# Volumes per atom for crystals that contain nitrogen

The table lists the volumes per atom of 12 crystals that contain nitrogen, calculated with PBE in VASP. The column of mean atomic mass is derived from the formula alone.

| crystal | structure | mean atomic mass (u) | volume per atom (Å³) |
|---|---|---|---|
| B6N | Fm-3m | 11 | 7.4 |
| VN2 | I4/mcm | 26 | 7.7 |
| GaAlN2 | Cc | 31 | 11.2 |
| Al3InN4 | P-4m2 | 31 | 11.8 |
| LuAl3N4 | Pmn2_1 | 39 | 12.0 |
| GdN | CsCl type | 86 | 14.0 |
| Ga4AsN3 | Pm | 49 | 14.3 |
| SrRuN2 | P4/mmm | 54 | 14.9 |
| Ge2N | P4_2/nmc | 53 | 16.1 |
| Mg2Ge3N | P-4m2 | 47 | 16.8 |
| BiN | Amm2 | 111 | 17.2 |
| BiN | zinc blende | 111 | 21.4 |

The volume per atom is largest for BiN (zinc blende) (21.4 Å³) and smallest for B6N (7.4 Å³). The volume per atom tends to be larger where the mean atomic mass is higher. This does not hold for GdN and Mg2Ge3N. The mean atomic mass of GdN, 86 u, exceeds the 47 u of Mg2Ge3N, but the volume per atom of GdN is smaller: 14.0 Å³ against 16.8 Å³.